The table lists the band gap and mean nearest-neighbour distance of 11 films that contain oxygen, as calculated with LDA in CP2K.

```json
[
  {"crystal": "CdO(001)", "crystal structure": "rock salt", "film": "11.8 Å", "band gap (eV)": 0.000, "mean nearest-neighbour distance (Å)": 2.329},
  {"crystal": "Ti2CO(11-20)", "crystal structure": "R-3m", "film": "4.5 Å", "band gap (eV)": 0.000, "mean nearest-neighbour distance (Å)": 2.050},
  {"crystal": "Mn2As2O7(110)", "crystal structure": "C2/m", "film": "10.4 Å", "band gap (eV)": 0.690, "mean nearest-neighbour distance (Å)": 1.760},
  {"crystal": "KLaTi2O6(100)", "crystal structure": "I-42m", "film": "10.9 Å", "band gap (eV)": 2.381, "mean nearest-neighbour distance (Å)": 1.978},
  {"crystal": "MgO(110)", "crystal structure": "zinc blende", "film": "6.4 Å", "band gap (eV)": 2.603, "mean nearest-neighbour distance (Å)": 1.905},
  {"crystal": "KScO2(11-20)", "crystal structure": "R-3m", "film": "6.4 Å", "band gap (eV)": 2.907, "mean nearest-neighbour distance (Å)": 2.145},
  {"crystal": "MgSnO3(0001)", "crystal structure": "R-3", "film": "4.7 Å", "band gap (eV)": 3.086, "mean nearest-neighbour distance (Å)": 1.939},
  {"crystal": "CaMoO4(001)", "crystal structure": "I4_1/a", "film": "11.3 Å", "band gap (eV)": 3.172, "mean nearest-neighbour distance (Å)": 1.872},
  {"crystal": "AlGaO3(100)", "crystal structure": "C2/m", "film": "11.8 Å", "band gap (eV)": 3.336, "mean nearest-neighbour distance (Å)": 1.793},
  {"crystal": "YPO4(110)", "crystal structure": "I4_1/amd", "film": "12.2 Å", "band gap (eV)": 4.840, "mean nearest-neighbour distance (Å)": 1.659},
  {"crystal": "SiO2(100)", "crystal structure": "rutile", "film": "6.4 Å", "band gap (eV)": 4.901, "mean nearest-neighbour distance (Å)": 1.717}
]
```

The mean nearest-neighbour distance of CdO(001), 2.329 Å, is the largest value in the table. At the other end, 1.659 Å is obtained for YPO4(110). When the crystals are compared by mean nearest-neighbour distance, those with the larger values are mostly found to have a smaller band gap. This does not hold for every pair. MgSnO3(0001) has a larger mean nearest-neighbour distance than Mn2As2O7(110) (1.939 Å against 1.760 Å), but a larger band gap (3.086 eV against 0.690 eV).